We consider here 8 crystals of space group P-43m, whose longitudinal speed of sound and mean nearest-neighbour distance were computed with MACE-MPA-0 in MACE and are listed in the table that follows.

```
crystal,longitudinal speed of sound (km/s),mean nearest-neighbour distance (Å)
Be3CuS4,6.3,2.144
Zr4H7O,6.2,2.106
AlIn3N4,5.9,2.022
Ga3InP4,5.6,2.426
SrLiIn3P4,4.3,2.586
NaLi4Ag3S4,4.2,2.624
NaHfCu3Se4,3.3,2.543
NbAg3S4,3.1,2.434
```

- No crystal in the table exceeds Be3CuS4 in longitudinal speed of sound (6.3 km/s), and none falls below NbAg3S4 (3.1 km/s).
- On the whole, crystals with a larger mean nearest-neighbour distance have a lower longitudinal speed of sound, though the tendency is not without exceptions.
- Compare Be3CuS4 with AlIn3N4: the mean nearest-neighbour distance is larger for Be3CuS4 (2.144 Å, against 2.022 Å), whereas the longitudinal speed of sound is higher (6.3 km/s, against 5.9 km/s).
- With mean nearest-neighbour distances of 2.426 Å and 2.434 Å, Ga3InP4 and NbAg3S4 are hardly distinguishable in this respect, yet the longitudinal speed of sound is 5.6 km/s for the one and 3.1 km/s for the other.

It should be borne in mind that such calculations say nothing about whether every one of these crystals can be synthesised. Some are purely hypothetical.